C-axis lattice thermal conductivity at 300 K, density and mean nearest-neighbour distance of crystals of space group P-3m1

Below are c-axis lattice thermal conductivity at 300 K, density and mean nearest-neighbour distance of 10 crystals of space group P-3m1. All values were calculated with PET-MAD-S 1.6+D3(BJ) in UPET.

<table>
<tr><th>crystal</th><th>c-axis lattice thermal conductivity at 300 K (W/(m K))</th><th>density (g/cm³)</th><th>mean nearest-neighbour distance (Å)</th></tr>
<tr><td>BTe</td><td>5.23</td><td>5.63</td><td>1.988</td></tr>
<tr><td>BeTe</td><td>2.44</td><td>4.86</td><td>2.459</td></tr>
<tr><td>BSe</td><td>5.38</td><td>4.75</td><td>1.883</td></tr>
<tr><td>BaMg2Sb2</td><td>6.60</td><td>4.48</td><td>3.008</td></tr>
<tr><td>BaMg2As2</td><td>5.68</td><td>4.20</td><td>2.821</td></tr>
<tr><td>CaZn2P2</td><td>5.98</td><td>4.15</td><td>2.510</td></tr>
<tr><td>BeSe</td><td>2.73</td><td>4.04</td><td>2.218</td></tr>
<tr><td>BaMg2P2</td><td>6.17</td><td>3.34</td><td>2.746</td></tr>
<tr><td>BS</td><td>13.60</td><td>2.64</td><td>1.823</td></tr>
<tr><td>BeS</td><td>2.44</td><td>2.19</td><td>2.079</td></tr>
</table>

BTe has the highest density in the table, 5.63 g/cm³, and BeS the lowest, 2.19 g/cm³. No clear trend links the density to the c-axis lattice thermal conductivity at 300 K in these crystals. Down one group the density rises steadily, as the series BaMg2P2 3.34 g/cm³, BaMg2As2 4.20 g/cm³, BaMg2Sb2 4.48 g/cm³ shows.